## Minimum optical phonon frequency and density of crystals of two elements

For 7 crystals of two elements, the table gives minimum optical phonon frequency and density as calculated with HSE06+D3 in VASP.

```
crystal	structure	min. optical phonon at Γ (cm⁻¹)	density (g/cm³)
PtS2	CdI2 type	327	7.773
Bi2Te3	R-3m	38	7.719
HfSe2	CdI2 type	105	7.293
InSe	R3m	40	5.344
Te2C	Pa-3	12	3.725
AsCl3	R-3	29	2.189
C11F7	C2/m	20	1.933
```

At 7.773 g/cm³, the density of PtS2 is the highest in the table. At 1.933 g/cm³, that of C11F7 is the lowest. Crystals with a higher minimum optical phonon frequency mostly have a higher density as well. Compare HfSe2 with Bi2Te3: minimum optical phonon frequency 105 cm⁻¹ against 38 cm⁻¹, density 7.293 g/cm³ against 7.719 g/cm³. The minimum optical phonon frequency of HfSe2 is higher, and still its density is lower.